Formation energy, minimum optical phonon frequency and volume per atom in crystals of three elements

This table covers 10 crystals of three elements. It gives their formation energy, minimum optical phonon frequency and volume per atom, calculated with MACE-MPA-0. The program was MACE 0.3.16. The mass column needs no calculation. The formula fixes it.

```
crystal    structure  formation energy (eV/atom)  mean atomic mass (u)  min. optical phonon at Γ (cm⁻¹)  volume per atom (Å³)
HgPb3Se4        R-3m                      -0.436                 142.3                             24.6                  28.5
Ge4SnPb         P2_1                       0.101                 102.7                             47.5                  27.9
Mo2TeS3         Ima2                      -0.483                  69.3                            -31.9                  20.3
LaMoGe3     P6_3/mmc                      -0.474                  90.5                             61.0                  20.1
LaAl7Au3        R-3c                      -0.520                  83.5                             76.8                  18.8
LiSnH3          P4mm                       0.181                  25.7                           -551.5                  17.9
TiMnS4        P2_1/c                      -0.659                  38.5                            -63.2                  16.3
Si3CO8          Fmm2                      -2.372                  18.7                           -162.1                  15.7
Al2Ga2Cu7      P-6m2                      -0.114                  58.0                            -47.4                  13.6
Ni3Cu3Sn2       R-3m                      -0.062                  75.5                             57.2                  13.6
```

The minimum optical phonon frequency ranges from -551.5 cm⁻¹ for LiSnH3 to 76.8 cm⁻¹ for LaAl7Au3. There is a positive tendency. Where the minimum optical phonon frequency is higher, the mean atomic mass is mostly higher too. Not every pair fits. For LaAl7Au3 the minimum optical phonon frequency is 76.8 cm⁻¹ and the mean atomic mass is 83.5 u. For HgPb3Se4 they are 24.6 cm⁻¹ and 142.3 u. The mean atomic mass of LaAl7Au3 is lower, although its minimum optical phonon frequency is higher.

Negative values in the table are imaginary frequencies. Where one appears, the structure is not stable as given.